**Effective hole mass and effective electron mass of crystals of space group Cm that contain oxygen**

PBE calculations in VASP gave the effective hole mass and effective electron mass listed here for 15 crystals of space group Cm that contain oxygen. The column of mean atomic mass is taken from the formula alone.

```
crystal       hole mass (mₑ)  electron mass (mₑ)  mean atomic mass (u)
Hf4SN4O                2.815                1.15                  81.8
La4S5O                 0.727                0.91                  73.2
ZnSnBi2O6              1.143                0.53                  69.8
La2LuAlO6              1.950                0.47                  57.6
CaZnCd2O4              0.542                0.17                  49.3
Mg2Zn2Cd2S5O           0.563                0.20                  48.4
MgZn3Cd3O7             0.271                0.09                  47.8
Mg2ZnCd3O6             0.572                0.17                  45.6
ScAlIn2O6              3.316                0.31                  39.8
Y2ScNbO7               2.622                3.34                  38.9
HfTi3O8                1.463                0.74                  37.5
MgZn4O5                0.544                0.19                  36.6
MgZn3O4                0.661                0.20                  35.6
CsAgH4SO5              4.949                1.05                  29.7
Na2LiC3N3O3            2.561                0.67                  14.9
```

At the extremes of effective hole mass stand CsAgH4SO5 with 4.949 mₑ and MgZn3Cd3O7 with 0.271 mₑ. The effective electron mass mostly rises with the effective hole mass: a larger effective hole mass tends to come with a larger effective electron mass. ScAlIn2O6 goes against this: its effective hole mass is larger than that of La4S5O (3.316 mₑ against 0.727 mₑ), yet its effective electron mass is smaller (0.31 mₑ against 0.91 mₑ). For the 7 crystals that contain zinc, the effective hole mass averages 0.614 mₑ. For the others it averages 2.550 mₑ.